Calculated formation energy and volume per atom of crystals that contain zinc

The table below lists the formation energy and volume per atom of 10 crystals that contain zinc. All values were calculated with rVV10 in the unnamed code.

```
crystal              formation energy (eV/atom)  volume per atom (Å³)
MgZn2Hg3O6 (P3m1)                       -1.0893                  15.0
Zn3SnTeSe3 (Pm)                         -0.4651                  27.6
Zn5HgS6 (P1)                            -0.6357                  19.5
ZnPbSe2 (P-6m2)                         -0.3745                  31.6
Zn2HgS3 (P1)                            -0.5342                  20.5
ZnIn2P2Br2 (R3m)                        -0.3586                  28.6
ZnSnTeSe (R3m)                          -0.3300                  29.6
ZnHgSn2Se4 (P4/nmm)                     -0.1405                  28.2
CdZnS2 (P-6m2)                          -0.5161                  25.5
ZnCuSn2O4 (P4/nmm)                      -1.1410                  15.4
```

The largest volume per atom in the table belongs to ZnPbSe2, with 31.6 Å³, and the smallest volume per atom to MgZn2Hg3O6, with 15.0 Å³. In most cases, a higher formation energy goes together with a larger volume per atom. ZnHgSn2Se4 is an exception to this trend: its formation energy is higher than that of ZnPbSe2 (-0.1405 eV/atom against -0.3745 eV/atom), yet its volume per atom is smaller (28.2 Å³ against 31.6 Å³). The mean volume per atom is 29.2 Å³ for the 4 crystals that contain selenium and 20.8 Å³ for all other entries.